Calculations with MACE-MPA-0+D3(BJ) in MACE provided the density, bulk modulus and shear modulus of 14 crystals that contain silicon, which are listed in the table below.

```json
[
  {"crystal": "Si3GeN4O2", "structure": "P1", "density (g/cm³)": 3.29, "bulk modulus (GPa)": 98.07, "shear modulus (GPa)": 79.10},
  {"crystal": "SiGe5N8", "structure": "R-3m", "density (g/cm³)": 6.17, "bulk modulus (GPa)": 218.43, "shear modulus (GPa)": 171.48},
  {"crystal": "Ca6Si2SO", "structure": "C2/m", "density (g/cm³)": 2.44, "bulk modulus (GPa)": 51.77, "shear modulus (GPa)": 24.64},
  {"crystal": "Si7SnC8", "structure": "P3m1", "density (g/cm³)": 3.88, "bulk modulus (GPa)": 213.70, "shear modulus (GPa)": 142.46},
  {"crystal": "Zr2TiSiO8", "structure": "I-4m2", "density (g/cm³)": 4.50, "bulk modulus (GPa)": 203.18, "shear modulus (GPa)": 73.25},
  {"crystal": "HfSi2GeO8", "structure": "P2/m", "density (g/cm³)": 6.45, "bulk modulus (GPa)": 257.59, "shear modulus (GPa)": 156.13},
  {"crystal": "Zr5HfSi2O16", "structure": "I-4m2", "density (g/cm³)": 6.07, "bulk modulus (GPa)": 242.32, "shear modulus (GPa)": 85.20},
  {"crystal": "TiCd2SiO6", "structure": "Fm-3m", "density (g/cm³)": 6.41, "bulk modulus (GPa)": 204.57, "shear modulus (GPa)": 98.40},
  {"crystal": "Na2ZnSiO4", "structure": "C222_1", "density (g/cm³)": 3.29, "bulk modulus (GPa)": 72.44, "shear modulus (GPa)": 20.37},
  {"crystal": "ZrHfTiSiO8", "structure": "I-4m2", "density (g/cm³)": 5.59, "bulk modulus (GPa)": 207.15, "shear modulus (GPa)": 71.82},
  {"crystal": "SiS2", "structure": "P4_2/nmc", "density (g/cm³)": 2.51, "bulk modulus (GPa)": 33.17, "shear modulus (GPa)": 18.37},
  {"crystal": "Mg4TiSiO8", "structure": "F-43m", "density (g/cm³)": 3.54, "bulk modulus (GPa)": 168.33, "shear modulus (GPa)": 94.44},
  {"crystal": "SiSn2PbO8", "structure": "C2", "density (g/cm³)": 6.00, "bulk modulus (GPa)": 101.05, "shear modulus (GPa)": 28.26},
  {"crystal": "Zn2Ag4Si2S7O", "structure": "P1", "density (g/cm³)": 4.59, "bulk modulus (GPa)": 54.76, "shear modulus (GPa)": 14.83}
]
```

For most pairs of crystals, the one with the higher bulk modulus also has the higher density. One counterexample is Si7SnC8, whose bulk modulus of 213.70 GPa is higher than that of SiSn2PbO8 (101.05 GPa). Its density of 3.88 g/cm³ is nevertheless lower than the 6.00 g/cm³ found for SiSn2PbO8.

Likewise, Mg4TiSiO8 has a higher bulk modulus than Zn2Ag4Si2S7O (168.33 GPa versus 54.76 GPa), while its density is lower, at 3.54 g/cm³ against 4.59 g/cm³. The highest density in the table belongs to HfSi2GeO8 (6.45 g/cm³), the lowest to Ca6Si2SO (2.44 g/cm³).